**Isotopically pure lattice thermal conductivity at 300 K and mean nearest-neighbour distance of crystals of space group R3m**

The table below lists the isotopically pure lattice thermal conductivity at 300 K and mean nearest-neighbour distance of 16 crystals of space group R3m, all calculated with PBEsol in the unnamed plane-wave code.

```
crystal      lattice thermal conductivity at 300 K, single isotopes (W/(m K))  mean nearest-neighbour distance (Å)
Ge2SiN4                                                                    45                               1.8666
GaN                                                                       210                               1.9469
AlGaIn2N4                                                                  65                               1.9718
InGaZnO4                                                                   21                               1.9826
AlGaIn2P4                                                                  33                               2.4051
Ga3B2Sb5                                                                   17                               2.4333
Ga5SbAs3P                                                                  19                               2.4389
Ga7Sb2As4P                                                                 17                               2.4564
Al2GaIn2As5                                                                15                               2.4858
AlGaIn2As4                                                                 16                               2.4978
Ge11Sn3                                                                    19                               2.5055
Al3GaSb4                                                                   31                               2.6584
Cd5Te2Se3                                                                   4                               2.6662
Ga2In5Sb7                                                                   8                               2.7523
Cd5Te4Se                                                                    4                               2.7550
MgPb3Te2Se2                                                                 1                               3.0043
```

Where the isotopically pure lattice thermal conductivity at 300 K is higher, the mean nearest-neighbour distance is mostly smaller. Not every pair fits. With an isotopically pure lattice thermal conductivity at 300 K of 31 W/(m K), Al3GaSb4 is ahead of Ga3B2Sb5 at 17 W/(m K), but its mean nearest-neighbour distance of 2.6584 Å is larger than the 2.4333 Å of Ga3B2Sb5.